# On the outward shift of the neighbours, maximum shift of a host atom and defect formation energy of point defects in crystals that contain titanium

The table below lists the outward shift of the neighbours, maximum shift of a host atom and defect formation energy of 16 point defects in crystals that contain titanium, as they were calculated with r2SCAN in VASP.

<table>
<tr><th>crystal</th><th>crystal structure</th><th>defect</th><th>mean outward shift of neighbours (Å)</th><th>max. shift of a host atom (Å)</th><th>defect formation energy (eV)</th></tr>
<tr><td>TiTaSi4</td><td>F222</td><td>Ti-on-Ta antisite, cell of 36 atoms</td><td>−0.024</td><td>0.048</td><td>−0.292</td></tr>
<tr><td>Ti4As3</td><td>I-43d</td><td>Ti vacancy, cell of 27 atoms</td><td>−0.020</td><td>0.082</td><td>−0.377</td></tr>
<tr><td>Ti</td><td>hcp</td><td>Ti vacancy, cell of 35 atoms</td><td>−0.016</td><td>0.044</td><td>2.335</td></tr>
<tr><td>HfTiB4</td><td>P6/mmm</td><td>Ti vacancy, cell of 23 atoms</td><td>−0.003</td><td>0.021</td><td>5.622</td></tr>
<tr><td>TiAl6Mo</td><td>C2/m</td><td>Mo-on-Al antisite (next to 8 Al, 2 Mo and 2 Ti), cell of 24 atoms</td><td>−0.002</td><td>0.101</td><td>1.460</td></tr>
<tr><td>TiS</td><td>WC type</td><td>S vacancy, cell of 35 atoms</td><td>0.007</td><td>0.053</td><td>1.416</td></tr>
<tr><td>TiMoN2</td><td>Pmm2</td><td>N vacancy (next to 4 Mo and 2 Ti), cell of 31 atoms</td><td>0.016</td><td>0.041</td><td>4.073</td></tr>
<tr><td>TiZn</td><td>CsCl type</td><td>Ti-on-Zn antisite, cell of 32 atoms</td><td>0.037</td><td>0.064</td><td>1.245</td></tr>
<tr><td>Zr2HfTiN4</td><td>R3m</td><td>Zr-on-Ti antisite, cell of 32 atoms</td><td>0.050</td><td>0.056</td><td>−0.025</td></tr>
<tr><td>Zr2Ti3N5</td><td>C2/m</td><td>Zr-on-Ti antisite (site 1 of 2), cell of 30 atoms</td><td>0.053</td><td>0.053</td><td>0.129</td></tr>
<tr><td>Sr2ZrTiO6</td><td>I4/m</td><td>O vacancy (4-fold site), cell of 29 atoms</td><td>0.054</td><td>0.117</td><td>6.763</td></tr>
<tr><td>ZrTiN2</td><td>Amm2</td><td>N vacancy (site 2 of 6), cell of 23 atoms</td><td>0.064</td><td>0.117</td><td>3.451</td></tr>
<tr><td>Ba2ZrTiO6</td><td>Fm-3m</td><td>Ba vacancy, cell of 39 atoms</td><td>0.072</td><td>0.075</td><td>9.674</td></tr>
<tr><td>BaTiO3</td><td>Amm2</td><td>O vacancy (next to 2 Ti), cell of 29 atoms</td><td>0.094</td><td>0.120</td><td>5.975</td></tr>
<tr><td>BaSr2Ti3O9</td><td>P-3m1</td><td>O vacancy (site 2 of 2), cell of 29 atoms</td><td>0.140</td><td>0.141</td><td>5.839</td></tr>
<tr><td>NaTi2O4</td><td>spinel</td><td>Ti vacancy, cell of 27 atoms</td><td>0.260</td><td>0.411</td><td>3.220</td></tr>
</table>

- Crystals with a larger maximum shift of a host atom tended to have a larger outward shift of the neighbours as well.
- This did not hold for the Ti vacancy in Ti4As3 and the N vacancy in TiMoN2. The maximum shift of a host atom of the Ti vacancy in Ti4As3 was larger (0.082 Å against 0.041 Å), while its outward shift of the neighbours was smaller (−0.020 Å against 0.016 Å).
- Of all the crystals listed, the Ti vacancy in NaTi2O4 had the largest maximum shift of a host atom and the Ti vacancy in HfTiB4 the smallest.

The defects were neutral, and their energies referred to atoms exchanged with the pure elements.